# Results for substitution energy and change in volume per atom of boron-doped crystals

Calculated values of the substitution energy and change in volume per atom are reported here for 7 boron-doped crystals. All calculations were carried out in MACE 0.3.16 at the MACE-MPA-0 level.

```
crystal     crystal structure                     defect  substitution energy (eV)  change in volume (%)
Zr2HfCN2                P-3m1  B-doped, cell of 24 atoms                       0.9                 1.095
TiTa3Al2C2               P3m1  B-doped, cell of 32 atoms                       0.4                 0.937
Hf2TiCN2                 P3m1  B-doped, cell of 24 atoms                       1.1                 0.917
Ta4NbC4                  I4/m  B-doped, cell of 36 atoms                       0.3                 0.598
BeSnAsP                    Cc  B-doped, cell of 32 atoms                       1.2                -1.516
HfSi2SnO8               I-4m2  B-doped, cell of 36 atoms                       3.0                -1.950
Si5Ge6Sn                   Pm  B-doped, cell of 24 atoms                       1.3                -3.158
```

Crystals with a larger change in volume per atom tend to have a lower substitution energy. An exception is found in B-doped Zr2HfCN2 and B-doped Ta4NbC4: the change in volume per atom of B-doped Zr2HfCN2 is larger (1.095 % against 0.598 %), yet its substitution energy is higher (0.9 eV against 0.3 eV). Of all entries, B-doped HfSi2SnO8 has the highest substitution energy, at 3.0 eV, while B-doped Ta4NbC4 has the lowest, at 0.3 eV. For the 4 entries that contain carbon, the mean substitution energy comes to 0.7 eV. The other entries give a mean of 1.8 eV.

All defects are neutral. Their energies are given for atoms exchanged with the pure elements.